CP2K 2026.2 was used with PBE to calculate the effective electron mass, density and mean nearest-neighbour distance of 10 crystals that contain magnesium. The table gives the results. The mean atomic mass is not a calculated result. It follows from the formula.

| crystal | structure | mean atomic mass (u) | electron mass (mₑ) | density (g/cm³) | mean nearest-neighbour distance (Å) |
|---|---|---|---|---|---|
| MgHg2S3 | I-4m2 | 86.9 | 0.070 | 5.6 | 2.55 |
| MgZn3Se4 | I-42m | 67.0 | 0.110 | 4.5 | 2.51 |
| MgZnCd2S4 | P3m1 | 55.3 | 0.161 | 3.8 | 2.46 |
| MgF2 | fluorite | 20.8 | 0.487 | 3.2 | 2.18 |
| Mg3ZnO4 | Pm-3m | 25.3 | 0.260 | 4.2 | 2.15 |
| MgZn3O4 | R3m | 35.6 | 0.179 | 4.7 | 2.01 |
| MgZnO2 | R3m | 30.4 | 0.231 | 4.1 | 2.00 |
| CaMg3H8 | Immm | 10.1 | 0.451 | 1.5 | 1.96 |
| Mg2SiGeO6 | R3 | 24.5 | 0.381 | 4.2 | 1.87 |
| MgZnSiO4 | C2/m | 26.0 | 0.367 | 3.9 | 1.79 |

In most pairs of crystals, the one with the larger effective electron mass has the smaller mean nearest-neighbour distance. Check MgF2 and MgZnO2 for yourself. MgF2 has the larger effective electron mass (0.487 mₑ, against 0.231 mₑ for MgZnO2), yet its mean nearest-neighbour distance (2.18 Å) is larger than that of MgZnO2 (2.00 Å). In mean nearest-neighbour distance, MgHg2S3 leads the table with 2.55 Å. MgZnSiO4 comes last with 1.79 Å. PBE tends to overestimate volumes a little. This makes the densities slightly low.